The table lists density, bulk modulus and shear modulus for 14 crystals that contain copper, calculated at the LDA level with CP2K 2026.2.

```
crystal         structure  density (g/cm³)  bulk modulus (GPa)  shear modulus (GPa)
CuI2             P4_2/nmc            5.745                  23                 7.09
InCuBr4              P2/m            5.480                  25                10.69
CuTe                 Pmmn            7.196                  29                14.21
AlGaCuAgTe4           I-4            5.791                  57                22.16
Al2CuAgTe4          I-42m            5.479                  58                22.32
Cu2HgSiTe4           Ama2            6.633                  59                23.32
InCuSe2             I-42d            5.907                  68                24.36
CuTe            rock salt            8.116                  92                30.12
Al3Cu                C2/m            4.209                 104                41.05
Cu3N            ReO3 type            6.448                 143                43.47
LaNi2Cu3             Cmmm            8.767                 144                57.71
NiCu2Hg            P4/mmm           12.511                 176                61.02
AlNiCu               P3m1            7.117                 168                63.32
Cu2C         antifluorite            7.933                 220                75.69
```

Cu2C has the highest bulk modulus in the table (220 GPa), and CuI2 has the lowest bulk modulus (23 GPa). A higher bulk modulus generally goes with a higher shear modulus across these crystals. The tendency does not hold for NiCu2Hg and AlNiCu. With a higher bulk modulus (176 GPa against 168 GPa), NiCu2Hg still has a lower shear modulus (61.02 GPa against 63.32 GPa).